Calculated with r2SCAN+D4 in the unnamed plane-wave code, the formation energy, mean nearest-neighbour distance and Debye temperature of 6 crystals that contain indium are collected in the table below. Whether every crystal listed here can actually be made is not something these calculations establish. Some of them exist only on paper.

| crystal | structure | formation energy (eV/atom) | mean nearest-neighbour distance (Å) | elastic Debye temperature (K) |
|---|---|---|---|---|
| In3AsP2 | I-4m2 | −0.37 | 2.5687 | 283 |
| Al2GaInS6 | R3 | −1.02 | 2.3979 | 432 |
| Zn2AlGa2InO8 | C2/m | −2.18 | 1.9614 | 571 |
| InCuO2 | P6_3/mmc | −1.35 | 1.9132 | 348 |
| Na2In3AgS6 | C2/m | −0.99 | 2.6721 | 321 |
| Al2GaInO6 | R3 | −2.63 | 1.9123 | 685 |

At the top of the Debye temperature range sits Al2GaInO6 with 685 K. At the bottom is In3AsP2 with 283 K. Where formation energy is higher, Debye temperature is usually lower. Against the tendency, Al2GaInS6 shows a higher formation energy than InCuO2 (−1.02 eV/atom vs. −1.35 eV/atom), while its Debye temperature is higher (432 K vs. 348 K). Mean Debye temperature: 563 K for the 3 crystals that contain gallium, 317 K for all others.